Calculations with PBEsol in VASP yielded the density of states near the Fermi level, outward shift of the neighbours and maximum shift of a host atom of 8 carbon vacancies, which are listed below.

| crystal | crystal structure | defect | DOS within 0.4 eV of the Fermi level (states/eV per atom) | mean outward shift of neighbours (Å) | max. shift of a host atom (Å) |
|---|---|---|---|---|---|
| Si6GeC5 | Cm | C vacancy (site 1 of 5), cell of 23 atoms | 0.088 | -0.177 | 0.808 |
| Si2GeSnC2 | P3m1 | C vacancy (next to 3 Si and 1 Sn), cell of 23 atoms | 0.201 | -0.127 | 0.641 |
| HfTaC2 | P4/mmm | C vacancy (next to 2 Hf and 4 Ta), cell of 31 atoms | 0.243 | 0.101 | 0.131 |
| HfTa2C3 | P-3m1 | C vacancy (next to 6 Ta), cell of 23 atoms | 0.288 | 0.052 | 0.052 |
| Zr3CN2 | P-3m1 | C vacancy, cell of 23 atoms | 0.301 | 0.066 | 0.066 |
| Hf4CN3 | Pm-3m | C vacancy, cell of 31 atoms | 0.310 | 0.059 | 0.059 |
| Zr4CN3 | Pm-3m | C vacancy, cell of 31 atoms | 0.330 | 0.073 | 0.073 |
| Sr2Lu2P2C | P-6m2 | C vacancy, −0.75% biaxial strain in the (0001) plane, cell of 27 atoms | 0.396 | 0.110 | 0.121 |

Among the crystals considered, the C vacancy in Sr2Lu2P2C has the largest outward shift of the neighbours (0.110 Å) and the C vacancy in Si6GeC5 the smallest (-0.177 Å). In general, a larger outward shift of the neighbours is accompanied by a higher density of states near the Fermi level. One departure from the trend involves the C vacancy in HfTaC2 and the C vacancy in Hf4CN3: the C vacancy in HfTaC2 has the larger outward shift of the neighbours of the two (0.101 Å versus 0.059 Å) but the lower density of states near the Fermi level (0.243 states/eV per atom versus 0.310 states/eV per atom).